# Point defects in crystals that contain zinc: calculated outward shift of the neighbours and maximum shift of a host atom

This table gives the outward shift of the neighbours and maximum shift of a host atom of 14 point defects in crystals that contain zinc, as obtained from Stillinger-Weber calculations carried out in LAMMPS.

```
crystal	crystal structure	defect	mean outward shift of neighbours (Å)	max. shift of a host atom (Å)
ZnHg4Te5	R3m	Hg vacancy (site 3 of 4), cell of 29 atoms	-0.575	0.612
Zn3CdSe2S2	P3m1	Zn vacancy (next to 4 Se), cell of 31 atoms	-0.356	0.374
Zn4CdSeS4	Imm2	Zn vacancy (site 4 of 4), cell of 29 atoms	-0.327	0.341
Zn3Cd2S5	R3m	Zn vacancy (site 2 of 3), cell of 29 atoms	-0.330	0.340
Zn2CdS3	P3m1	Zn vacancy (site 2 of 4), cell of 35 atoms	-0.330	0.336
Zn3TeSeS	P3m1	Zn vacancy (next to 1 S and 3 Te), cell of 23 atoms	-0.201	0.300
Zn3Hg2SeS4	R3m	Se-on-S antisite (next to 1 Hg and 3 Zn), cell of 30 atoms	0.074	0.123
ZnCd3Se2S2	R3m	Zn-on-Cd antisite (site 1 of 3), cell of 32 atoms	-0.106	0.123
Zn4HgSe2S3	R3m	Se-on-S antisite (site 3 of 3), cell of 30 atoms	0.074	0.118
ZnCdSe2	P-4m2	Zn-on-Cd antisite, cell of 32 atoms	-0.114	0.114
ZnCd3S4	P-43m	S vacancy, cell of 31 atoms	0.002	0.114
ZnHgS2	Cm	S vacancy (site 4 of 6), cell of 35 atoms	-0.007	0.102
Zn6SeS5	P3m1	S vacancy (site 3 of 5), cell of 35 atoms	-0.030	0.039
ZnCd6Se3S4	R3m	Cd vacancy (site 4 of 6), cell of 41 atoms	0.012	0.015
```

- At the two ends of the range in maximum shift of a host atom are the Hg vacancy in ZnHg4Te5, with 0.612 Å, and the Cd vacancy in ZnCd6Se3S4, with 0.015 Å.
- Looking down the table, one sees that the outward shift of the neighbours mostly runs opposite to the maximum shift of a host atom: crystals with a larger maximum shift of a host atom usually have a smaller outward shift of the neighbours.
- The trend does not hold for the Se-on-S antisite in Zn3Hg2SeS4 and the S vacancy in Zn6SeS5. Although the Se-on-S antisite in Zn3Hg2SeS4 has the larger maximum shift of a host atom of the two (0.123 Å against 0.039 Å), its outward shift of the neighbours is larger than that of the S vacancy in Zn6SeS5 (0.074 Å against -0.030 Å).